### Results for crystals of space group R-3 that contain oxygen: volume per atom, formation energy and maximum atomic spin moment

This memo covers 11 crystals of space group R-3 that contain oxygen. For each, volume per atom, formation energy and maximum atomic spin moment were calculated with PBEsol, using VASP.

| crystal | volume per atom (Å³) | formation energy (eV/atom) | max. spin moment of an atom (μB) |
|---|---|---|---|
| VAl3O6 | 8.89 | -2.9232 | 1.784 |
| Sc2AlRuO6 | 10.47 | -2.6981 | 0.734 |
| Sc2MnFeO6 | 10.50 | -2.4928 | 3.532 |
| La2AlRuO6 | 11.47 | -2.8151 | 0.703 |
| MnFeBi2O6 | 11.55 | -1.3960 | 3.495 |
| CaSc2FeO6 | 11.57 | -2.7192 | 1.709 |
| NaY2FeO6 | 11.62 | -2.4677 | 2.333 |
| La2ScFeO6 | 11.81 | -3.0314 | 0.920 |
| SrSc2FeO6 | 12.33 | -2.6577 | 1.707 |
| BaSc2FeO6 | 13.01 | -2.6111 | 1.693 |
| LaFe2BiO6 | 14.78 | -1.6899 | 3.866 |

The maximum atomic spin moment ranges from 0.703 μB for La2AlRuO6 to 3.866 μB for LaFe2BiO6. The trend is positive. Crystals whose formation energy is higher usually show a larger maximum atomic spin moment.

The trend fails for Sc2AlRuO6 and VAl3O6. Of the two, Sc2AlRuO6 has the higher formation energy, at -2.6981 eV/atom against -2.9232 eV/atom. Yet its maximum atomic spin moment of 0.734 μB is smaller than the 1.784 μB of VAl3O6. The 8 crystals that contain iron have a mean maximum atomic spin moment of 2.407 μB. The others average 1.074 μB.